Summary of density of states near the Fermi level, maximum shift of a host atom and defect formation energy for point defects in crystals that contain silver

For 10 point defects in crystals that contain silver, the density of states near the Fermi level, maximum shift of a host atom and defect formation energy were calculated with PBEsol, using VASP 6.6.1. The results are given in the table below.

```
crystal,crystal structure,defect,DOS within 0.4 eV of the Fermi level (states/eV per atom),max. shift of a host atom (Å),defect formation energy (eV)
Ba2Ag2CS,P-6m2,"S interstitial, cell of 25 atoms",0.3,0.279,2.6
NaAg2,cubic Laves,"N interstitial, cell of 25 atoms",0.3,0.418,2.6
InAgTeS,R3m,"In vacancy, cell of 27 atoms",0.4,0.321,1.2
Ag3O4,P2_1/c,"O vacancy (site 1 of 2), cell of 27 atoms",0.4,0.308,0.9
SrAg2Si2,I4/mmm,"Ag-on-Si antisite, cell of 25 atoms",0.3,0.177,0.9
AgAu2,Immm,"Ag vacancy, cell of 26 atoms",0.2,0.054,0.8
In4CuAg,I422,"Ag vacancy, cell of 23 atoms",0.4,0.124,0.4
CuAgRu,I4mm,"Ru vacancy, cell of 26 atoms",0.8,0.146,0.1
ZrAg,R-3m,"Ag-on-Zr antisite, cell of 32 atoms",0.9,0.046,-0.1
Mg14AgSb,P-6m2,"Sb-on-Mg antisite (next to 2 Ag and 10 Mg), cell of 32 atoms",0.4,0.120,-0.4
```

The maximum shift of a host atom and the defect formation energy mostly move in the same direction. A crystal with a larger maximum shift of a host atom usually also has a higher defect formation energy. Compare the Ru vacancy in CuAgRu and the Ag vacancy in AgAu2: the maximum shift of a host atom is larger for the Ru vacancy in CuAgRu (0.146 Å as opposed to 0.054 Å), yet the defect formation energy of the Ru vacancy in CuAgRu is lower, at 0.1 eV against 0.8 eV. The energies listed assume neutral defects and atoms exchanged with the pure elements.